This table holds density, shear modulus, bulk modulus and volume per atom of 11 crystals that contain tin. Each value is a SevenNet-0 result from SevenNet 0.13.0.

\begin{tabular}{lrrrrr}
\hline
crystal & structure & density (g/cm³) & shear modulus (GPa) & bulk modulus (GPa) & volume per atom (Å³) \\
\hline
SiGe4SnN8 & R3m & 6.201 & 116.17 & 215.8 & 10.5 \\
ZrGe2SnO8 & P2/m & 5.913 & 97.27 & 196.2 & 11.3 \\
MgSiSnO5 & Amm2 & 4.507 & 65.12 & 158.1 & 11.6 \\
KLaZrSnO6 & I4/mmm & 5.662 & 77.01 & 151.8 & 14.2 \\
GaAgSn2O6 & R3 & 6.887 & 46.69 & 138.8 & 12.3 \\
Si5Ge2SnC4 & P3m1 & 4.364 & 48.53 & 118.0 & 14.3 \\
In2Cd3SnO8 & Cm & 6.468 & 25.01 & 102.0 & 14.9 \\
In2Sn2IBrO6 & Fmmm & 6.203 & 37.31 & 90.4 & 17.2 \\
SrCaCo8Sn4 & I422 & 7.500 & 19.99 & 81.6 & 17.0 \\
CuAg5Sn2 & Pm & 9.343 & 11.41 & 77.9 & 18.7 \\
SiSn & Imm2 & 4.467 & 16.82 & 54.5 & 27.3 \\
\hline
\end{tabular}

Bulk modulus and volume per atom tend to move in opposite directions. A higher bulk modulus usually comes with a smaller volume per atom. Against the trend, KLaZrSnO6 has a higher bulk modulus than GaAgSn2O6, 151.8 GPa against 138.8 GPa, and a volume per atom that is larger, 14.2 Å³ against 12.3 Å³.